## Computed band gaps of crystals that contain oxygen

Calculations with PBE+U in Quantum ESPRESSO gave the band gaps for 13 crystals that contain oxygen, which are tabulated below. Structural relaxation had been performed beforehand with PBEsol. Unlike the other columns, the mean atomic mass was derived from the formula rather than calculated.

```
crystal	structure	band gap (eV)	mean atomic mass (u)
ZrSiO4	F-43m	4.920	30.55
Si2GeO6	C2	4.596	24.98
TiSiO4	I-4	4.298	23.32
ZrTiSi2O8	P-4m2	4.246	26.94
CdTiO3	R-3	3.220	41.65
Na2CrO4	Cmcm	2.909	23.14
SrZrTiPbO6	Pmm2	2.675	52.99
HfTiPb2O6	P4/mmm	2.356	73.68
SrTi2PbO6	I-42m	2.218	48.65
Si2GeSnO8	Pmmm	2.189	31.29
NaHf2BiO6	P4/mmm	2.060	68.49
NaSbSeO	R3m	1.323	59.93
CuSbSeO	R3m	0.492	70.07
```

Crystals with a higher mean atomic mass mostly showed a smaller band gap. The comparison of ZrSiO4 with Na2CrO4 ran counter to this: a mean atomic mass of 30.55 u against 23.14 u came with a band gap of 4.920 eV against 2.909 eV, so the band gap of ZrSiO4 was larger. SrZrTiPbO6 and Si2GeSnO8 also departed from the trend. Although the mean atomic mass of SrZrTiPbO6 (52.99 u) was higher than that of Si2GeSnO8 (31.29 u), the band gap of SrZrTiPbO6 was larger, at 2.675 eV compared with 2.189 eV. The extremes of the band gap were 4.920 eV for ZrSiO4 and 0.492 eV for CuSbSeO. Grouping the crystals showed a mean band gap of 4.050 eV for the 5 that contain silicon, against 2.157 eV for all others.